The following table gives minimum direct gaps for 7 crystals of space group R3m, as calculated by GPAW 26.7.0 at the HSE06@PBE level. All structures had been relaxed beforehand using r2SCAN. Mean atomic masses are obtained from the formulas and are independent of the calculations.

```
crystal   mean atomic mass (u)  minimum direct gap (eV)
GeSnTeS                     88                      0.7
K4MgAsP                     41                      1.2
Tl3BiSe3                   151                      1.4
GaBP2                       36                      2.1
RbS3Cl                      43                      2.9
AlInO3                      38                      4.1
Al2O3                       20                      6.1
```

The largest value of minimum direct gap belongs to Al2O3 (6.1 eV), the smallest to GeSnTeS (0.7 eV). In most cases, the larger the minimum direct gap, the lower the mean atomic mass. Tl3BiSe3 and GeSnTeS do not follow this tendency. The minimum direct gap of Tl3BiSe3 is larger (1.4 eV vs. 0.7 eV), yet its mean atomic mass is higher than that of GeSnTeS (151 u vs. 88 u).